This brief covers 10 films with (001) faces that contain oxygen. For each, it gives minimum direct gap and ionisation energy. The values come from LDA calculations run in CP2K. All crystal structures come from an earlier relaxation with PBE.

| crystal | crystal structure | film | minimum direct gap (eV) | ionisation energy (eV) |
|---|---|---|---|---|
| Mg2ZnO3(001) | Immm | 9.1 Å | 1.121 | 4.57 |
| MgZnO2(001) | I4_1/amd | 4.3 Å | 2.473 | 5.03 |
| ZrTiO4(001) | P2/c | 5.2 Å | 2.854 | 6.53 |
| Al2O3(001) | C2/m | 11.0 Å | 2.583 | 6.88 |
| ScGaO3(001) | C2/m | 11.7 Å | 2.306 | 6.97 |
| MgGeO3(001) | C2/m | 5.9 Å | 2.246 | 6.97 |
| Na2SO4(001) | Fddd | 15.6 Å | 4.441 | 7.13 |
| NaVO3(001) | C2/c | 11.2 Å | 2.836 | 7.18 |
| TiO2(001) | C2/m | 19.0 Å | 2.636 | 7.28 |
| MgTiO3(001) | C2/m | 11.8 Å | 2.280 | 8.38 |

At the top of the minimum direct gap range is Na2SO4(001), with 4.441 eV. At the bottom is Mg2ZnO3(001), with 1.121 eV. There is no clear pattern between the ionisation energy and the minimum direct gap in this data. Compare Na2SO4(001) and NaVO3(001). Their ionisation energies are 7.13 eV and 7.18 eV, nearly equal. Their minimum direct gaps are 4.441 eV and 2.836 eV, clearly apart.